### Point defects in crystals that contain nitrogen: maximum gap near the Fermi level and outward shift of the neighbours

Using Quantum ESPRESSO 7.5 with PBE, the maximum gap near the Fermi level and outward shift of the neighbours were calculated for 14 point defects in crystals that contain nitrogen, and the results are collected in the table below.

| crystal | crystal structure | defect | max. gap near the Fermi level (eV) | mean outward shift of neighbours (Å) |
|---|---|---|---|---|
| YScAlN3 | P3m1 | Y-on-Sc antisite, cell of 24 atoms | 0.4 | 0.063 |
| GaIn3N4 | Pm | N vacancy (site 3 of 8), cell of 31 atoms | 0.5 | 0.067 |
| Sc4InN5 | R-3m | N vacancy (site 1 of 3), cell of 29 atoms | 0.6 | 0.102 |
| Zr3Ge3N8 | R3 | N vacancy (next to 1 Ge and 2 Zr), cell of 27 atoms | 1.0 | -0.152 |
| GaN | zinc blende | Ga vacancy, cell of 31 atoms | 1.0 | 0.199 |
| Si3N4 | Fd-3m | N vacancy, cell of 27 atoms | 1.3 | 0.004 |
| Sc2InN3 | P-3m1 | In-on-Sc antisite, cell of 24 atoms | 1.3 | 0.052 |
| Al6P5N | P31m | N-on-P antisite (site 1 of 2), cell of 36 atoms | 1.5 | -0.332 |
| Ga3InN4 | Pm | N vacancy (site 4 of 4), cell of 31 atoms | 1.8 | -0.068 |
| Al5GaN6 | Cm | N vacancy (site 4 of 6), cell of 23 atoms | 1.9 | -0.061 |
| Si5GeN8 | R-3m | Ge-on-Si antisite (6-fold site), cell of 28 atoms | 2.2 | 0.061 |
| Si3Ge3N8 | Pm | Ge vacancy (site 3 of 3), cell of 27 atoms | 2.3 | 0.075 |
| AlBN2 | R3m | Al vacancy (site 2 of 2), cell of 31 atoms | 2.6 | 0.110 |
| LiPN2 | I-42d | N-on-P antisite, cell of 32 atoms | 3.8 | -0.145 |

No clear tendency links the outward shift of the neighbours to the maximum gap near the Fermi level in these results.